**A table of crystals with the wurtzite structure with their band gaps**

Calculations with WC in Elk 10.4.9 supply the band gaps of 14 crystals with the wurtzite structure, and these values make up the table below. All structures entered the calculations in the form obtained from an earlier relaxation with PBE. Unlike the other columns, the mean atomic mass is not calculated but obtained from the formula of each crystal.

| crystal | band gap (eV) | mean atomic mass (u) |
|---|---|---|
| LiCl | 5.791 | 21.20 |
| BN | 5.049 | 12.41 |
| AlN | 3.953 | 20.49 |
| BeS | 3.561 | 20.54 |
| BeSe | 3.190 | 43.99 |
| AlP | 1.851 | 28.98 |
| GaN | 1.640 | 41.87 |
| AlAs | 1.615 | 50.95 |
| GaP | 1.174 | 50.35 |
| AlSb | 0.884 | 74.37 |
| TaN | 0.000 | 97.48 |
| InAs | 0.000 | 94.87 |
| InN | 0.000 | 64.41 |
| GaAs | 0.000 | 72.32 |

Grouping the table, we obtain a mean band gap of 0.538 eV for the 3 crystals that contain arsenic and of 2.463 eV for all others. A higher mean atomic mass is generally accompanied by a smaller band gap in this table. The tendency does not hold in every case. Compare LiCl and AlN: the former has the higher mean atomic mass (21.20 u against 20.49 u), but its band gap is larger (5.791 eV against 3.953 eV). As a rule, WC underestimates band gaps in comparison with measurement.